Computed mean nearest-neighbour distance, density and maximum zone-centre phonon frequency without LO shift for a set of crystals that contain tin

Each row gives the mean nearest-neighbour distance, density and maximum zone-centre phonon frequency without LO shift of one of 16 crystals that contain tin, as calculated with MACE-MPA-0 in MACE 0.3.16.

```
crystal            mean nearest-neighbour distance (Å)  density (g/cm³)  max. phonon at Γ, no LO shift (cm⁻¹)
Si5SnC6 (R3)                                     1.921              4.0                                   801
Zn2CdSnO4 (P3m1)                                 2.099              6.0                                   512
Sr3Ru2SnO9 (Cmmm)                                2.168              6.2                                   745
SnC (zinc blende)                                2.185              6.8                                   409
BaNa2SnO4 (P-6m2)                                2.212              4.2                                   636
GeSn2C (P-4m2)                                   2.357              6.0                                   428
EuSnCl2O2 (P4mm)                                 2.468              5.7                                   486
BaZrNi8Sn2 (Cmmm)                                2.551              8.2                                   286
Co2NiSn (F-43m)                                  2.573              9.3                                   202
Ni2AgSn (Heusler)                                2.675              9.7                                   166
HfSn3Se8 (Cmmm)                                  2.767              6.0                                   168
Cu2Ag3PdSn2 (R3m)                                2.798              9.5                                   155
Ag4Sn (Ccce)                                     2.827              8.6                                   161
Au3Sn (Fm-3m)                                    2.951             14.9                                    91
Ge4SnTe5 (I4/mmm)                                2.987              6.2                                   146
ZrSnTe (P4/nmm)                                  3.006              7.6                                   181
```

On the whole, as mean nearest-neighbour distance rises, maximum zone-centre phonon frequency without LO shift falls, with some departures. An exception: ZrSnTe, with mean nearest-neighbour distance 3.006 Å, has a maximum zone-centre phonon frequency without LO shift of 181 cm⁻¹, while Cu2Ag3PdSn2, with mean nearest-neighbour distance 2.798 Å, has 155 cm⁻¹. So ZrSnTe has the larger mean nearest-neighbour distance, but its maximum zone-centre phonon frequency without LO shift is higher. One more exception: for EuSnCl2O2 the mean nearest-neighbour distance is larger than for SnC, 2.468 Å compared with 2.185 Å, but the maximum zone-centre phonon frequency without LO shift is higher, 486 cm⁻¹ compared with 409 cm⁻¹. The highest maximum zone-centre phonon frequency without LO shift in the table belongs to Si5SnC6 (801 cm⁻¹), the lowest to Au3Sn (91 cm⁻¹). Mean maximum zone-centre phonon frequency without LO shift: 595 cm⁻¹ for the 4 crystals that contain oxygen, 266 cm⁻¹ for the rest. Compare Sr3Ru2SnO9 and SnC: mean nearest-neighbour distance 2.168 Å and 2.185 Å, maximum zone-centre phonon frequency without LO shift 745 cm⁻¹ and 409 cm⁻¹. Similar in one, clearly apart in the other.